**Crystals of space group Pa-3: Poisson's ratios**

For 7 crystals of space group Pa-3, the Poisson's ratios were calculated with PBE, using the unnamed code, and are given in the following table. The column of mean atomic masses does not derive from the calculations. It follows from the composition given by the formula.

```
crystal  mean atomic mass (u)  Poisson's ratio
PtTe2                   150.1           0.3523
RuTe2                   118.8           0.2236
FeS2                     40.0           0.1631
MnTe2                   103.4           0.2771
OsS2                     84.8           0.2120
RuS2                     55.1           0.2144
PdSe2                    88.1           0.4042
```

- The Poisson's ratio ranges from 0.1631 for FeS2 to 0.4042 for PdSe2.
- A higher mean atomic mass goes, as a rule, with a higher Poisson's ratio.
- Of RuTe2 and PdSe2, it is RuTe2 that has the higher mean atomic mass (118.8 u, against 88.1 u for PdSe2). Its Poisson's ratio, however, is lower: 0.2236 against 0.4042.